We calculated the defect formation energy and outward shift of the neighbours of 11 point defects in crystals that contain silicon with PET-OMAD-S, using UPET. The table shows the results.

```
crystal,crystal structure,defect,defect formation energy (eV),mean outward shift of neighbours (Å)
Si7C,P-4m2,"Si-on-C antisite, cell of 32 atoms",-1.5,0.296
Si4Ge5Sn,Imm2,"Sn-on-Ge antisite (site 1 of 5), cell of 30 atoms",0.3,0.129
Si6GeC5,P31m,"C vacancy (site 1 of 2), cell of 35 atoms",3.3,0.047
Si3Ge7,R3m,"Ge-on-Si antisite (site 3 of 3), cell of 30 atoms",0.0,0.040
W2MoSi4Ge2,Cm,"Si-on-W antisite (next to 10 Si), cell of 27 atoms",4.1,0.039
W2MoSi6,Fmmm,"Si vacancy (next to 3 Mo, 5 Si and 2 W), cell of 26 atoms",2.3,0.008
CoSi2,fluorite,"Si vacancy, cell of 23 atoms",2.8,-0.004
TiNiSi4,R-3m,"Si-on-Ti antisite, cell of 24 atoms",3.2,-0.008
Si4GeC3,P-43m,"Si-on-Ge antisite, cell of 32 atoms",-0.3,-0.018
SiGe5N8,F-43m,"Si-on-Ge antisite (4-fold site), cell of 28 atoms",-1.9,-0.071
NbSiC2,R3m,"C vacancy (next to 1 Nb and 3 Si), cell of 27 atoms",1.4,-0.071
```

The outward shift of the neighbours does not follow the defect formation energy in any clear way for these crystals.